### Distance to the site's neighbours, substitution energy and change in volume per atom of bromine-doped crystals: calculated values

This table collects distance to the site's neighbours, substitution energy and change in volume per atom for 12 bromine-doped crystals, all obtained from SevenNet-l3i5 calculations in SevenNet.

| crystal | crystal structure | defect | mean distance to neighbours (Å) | substitution energy (eV) | change in volume (%) |
|---|---|---|---|---|---|
| ZnCd5Te5Se | P3m1 | Br-doped, cell of 36 atoms | 3.009 | -0.5 | 0.134 |
| MgZnO2 | P3m1 | Br-doped, cell of 36 atoms | 2.512 | 2.4 | 4.194 |
| Ge4Te3Se | Pm | Br-doped, cell of 32 atoms | 2.872 | 0.1 | 0.697 |
| MgTe | wurtzite | Br-doped, −0.5% biaxial strain in the (0001) plane, cell of 36 atoms | 2.935 | -0.4 | -0.214 |
| GaN | zinc blende | Br-doped, cell of 32 atoms | 2.422 | 3.2 | 5.661 |
| SiGeN2O | Cc | Br-doped, cell of 30 atoms | 2.406 | 3.9 | 4.094 |
| CaTe | rock salt | Br-doped, cell of 32 atoms | 3.268 | -0.8 | -0.419 |
| PbTe | rock salt | Br-doped, cell of 32 atoms | 3.351 | -0.7 | 0.439 |
| IrO2 | P4_2/mnm | Br-doped, cell of 24 atoms | 2.291 | 3.7 | 4.360 |
| Mg4TeSe3 | R3m | Br-doped, −3% biaxial strain in the (0001) plane, cell of 32 atoms | 2.754 | 0.2 | 0.570 |
| SiO2 | P6_322 | Br-doped, cell of 36 atoms | 2.400 | 4.8 | 2.646 |
| LiNbO2 | P6_3/mmc | Br-doped, cell of 32 atoms | 3.031 | 5.3 | 35.669 |

The extremes of distance to the site's neighbours are 3.351 Å for Br-doped PbTe and 2.291 Å for Br-doped IrO2. Sorting by substitution energy shows a tendency: a higher substitution energy is usually paired with a smaller distance to the site's neighbours. Compare Br-doped LiNbO2 and Br-doped MgZnO2. The substitution energy is 5.3 eV for Br-doped LiNbO2 and 2.4 eV for Br-doped MgZnO2, and the distance to the site's neighbours is 3.031 Å for Br-doped LiNbO2 and 2.512 Å for Br-doped MgZnO2. The crystal with the higher substitution energy thus has the larger distance to the site's neighbours, against the tendency. Averaged over the 6 crystals that contain tellurium, the distance to the site's neighbours is 3.031 Å. Over the remaining crystals it is 2.510 Å. Defect energies are for neutral defects, with atoms exchanged with the pure elements.